Crystals that contain oxygen: calculated net spin moments per atom

This table gives the net spin moments per atom of 9 crystals that contain oxygen, as obtained from r2SCAN+rVV10 calculations carried out in the unnamed plane-wave code. Before these calculations, the structures were relaxed with a different method, PBE. The mean atomic mass is given for reference. It depends only on the formula and was not computed.

```
crystal,mean atomic mass (u),net moment per atom (μB)
La4NiPdO8 (C2/m),60.6,0.14
FeHO2 (Pnma),22.2,0.00
IrMoO4 (Cmmm),58.7,0.18
Cr3WO8 (Pm),39.0,0.64
Cr3TeO8 (Pm),34.3,0.50
Cr3MoO8 (Pm),31.7,0.62
CoNi3O4 (Cmmm),37.4,1.12
MgNiO2 (C2/m),28.7,0.50
FeSiO3 (C2/c),26.4,0.80
```

The net spin moment per atom is largest for CoNi3O4 (1.12 μB) and smallest for FeHO2 (0.00 μB). For these crystals, the mean atomic mass and the net spin moment per atom appear to vary independently of each other.